## Calculated maximum shift of a host atom and defect formation energy across point defects in crystals that contain sulfur

For 13 point defects in crystals that contain sulfur, we calculate the maximum shift of a host atom and defect formation energy with MACE-MPA-0, running the calculations in MACE, and collect the results in the table below.

```
crystal     crystal structure                                                      defect  max. shift of a host atom (Å)  defect formation energy (eV)
SnPb4Se3S2               R-3m                            O interstitial, cell of 31 atoms                          0.469                        -0.803
Cd6TeSe2S3               P3m1            Se-on-S antisite (site 2 of 3), cell of 36 atoms                          0.101                        -0.068
ZrSnS4                   Imma  Sn-on-S antisite (next to 2 Sn and 1 Zr), cell of 24 atoms                          0.541                         0.323
HfTiSn2S8                C2/m         S vacancy (next to 2 Sn and 1 Ti), cell of 23 atoms                          0.370                         0.936
SnBiSbS4                    –                         Sb vacancy, sheet, cell of 27 atoms                          0.288                         0.971
Li4SO3                   P3m1                  Li vacancy (site 4 of 4), cell of 31 atoms                          0.321                         1.165
Zn2TeS                    R3m                            S interstitial, cell of 29 atoms                          2.057                         1.173
Cd2SeS                   P3m1                            S interstitial, cell of 37 atoms                          1.061                         1.313
TaSnS2               P6_3/mmc                            C interstitial, cell of 33 atoms                          1.192                         2.492
Sc2SO2               P6_3/mmc                            S interstitial, cell of 31 atoms                          0.984                         3.160
Zr2SN2               P6_3/mmc                                 S vacancy, cell of 29 atoms                          0.080                         3.367
SnS2                        –                         Sn vacancy, sheet, cell of 35 atoms                          0.858                         3.587
ReW2MoS8                    –                          W vacancy, sheet, cell of 35 atoms                          0.325                         4.082
```

The defect formation energy and the maximum shift of a host atom show no clear relation in this table. The maximum shift of a host atom ranges from 0.080 Å for the S vacancy in Zr2SN2 up to 2.057 Å for the S interstitial in Zn2TeS.

All defects here carry no charge, and their energies assume that atoms are exchanged with the pure elements.